Calculations were carried out with GPAW at the r2SCAN level for 12 tellurium-doped crystals. The distance to the site's neighbours and change in volume per atom obtained are listed below.

| crystal | crystal structure | defect | mean distance to neighbours (Å) | change in volume (%) |
|---|---|---|---|---|
| InCl | Cmcm | Te-doped, cell of 24 atoms | 3.056 | -1.886 |
| InAgSe2 | P3m1 | Te-doped, cell of 36 atoms | 2.698 | 1.087 |
| PdSe2 | Pa-3 | Te-doped, cell of 24 atoms | 2.638 | 1.455 |
| Al2In2AsP3 | Pm | Te-doped, cell of 32 atoms | 2.762 | 1.706 |
| B3AsP2 | Imm2 | Te-doped, cell of 30 atoms | 2.215 | 1.924 |
| Zn2PBr | P3m1 | Te-doped, cell of 36 atoms | 2.614 | 2.275 |
| In4PN3 | P-43m | Te-doped, cell of 32 atoms | 2.694 | 2.389 |
| InAs | zinc blende | Te-doped, cell of 32 atoms | 2.813 | 2.476 |
| Al2GaAs3 | P3m1 | Te-doped, cell of 24 atoms | 2.682 | 2.751 |
| ZnO | zinc blende | Te-doped, cell of 32 atoms | 2.477 | 5.765 |
| B | R-3m | Te-doped, cell of 48 atoms | 2.209 | 5.904 |
| Na3P | P6_3/mmc | Te-doped, cell of 24 atoms | 3.248 | 6.135 |

Among the crystals listed, the change in volume per atom is largest for Te-doped Na3P, at 6.135 %, and smallest for Te-doped InCl, at -1.886 %. From the values obtained, no clear connection between the distance to the site's neighbours and the change in volume per atom is found.